## Calculated maximum zone-centre phonon frequency without LO shift and volume per atom for crystals that contain niobium

For 12 crystals that contain niobium, the maximum zone-centre phonon frequency without LO shift and volume per atom were calculated with MACE-MPA-0 in MACE. The results are listed in the table below.

| crystal | structure | max. phonon at Γ, no LO shift (cm⁻¹) | volume per atom (Å³) |
|---|---|---|---|
| Nb6InSn | Pm-3 | 119.5 | 19.0 |
| MgNb | CsCl type | 295.1 | 18.7 |
| TaNbSi | P3m1 | 304.1 | 17.2 |
| TaNbAl12Mo2 | Pmmm | 371.2 | 15.0 |
| SrLi2Nb2S7 | I4/mmm | 411.0 | 20.4 |
| Zr2TiNbSi8 | Pmm2 | 448.9 | 15.7 |
| HfNb5CN5 | P3m1 | 522.6 | 11.2 |
| Nb3GeO8 | P4/mmm | 585.4 | 11.2 |
| Zr2TaNbN4 | P-6m2 | 622.7 | 11.4 |
| Hf3NbC4 | R-3m | 695.3 | 12.2 |
| LiNbO3 | R-3 | 720.7 | 11.7 |
| Lu4NbAlO10 | Cc | 842.8 | 14.2 |

There is a general tendency for the maximum zone-centre phonon frequency without LO shift to be lower where the volume per atom is larger. Compare Lu4NbAlO10 (volume per atom 14.2 Å³, maximum zone-centre phonon frequency without LO shift 842.8 cm⁻¹) with HfNb5CN5 (volume per atom 11.2 Å³, maximum zone-centre phonon frequency without LO shift 522.6 cm⁻¹). The volume per atom is larger for Lu4NbAlO10, but the maximum zone-centre phonon frequency without LO shift is higher, contrary to the tendency. Of the crystals in the table, 3 contain oxygen. Their mean volume per atom is 12.4 Å³, against 15.6 Å³ for the remaining crystals.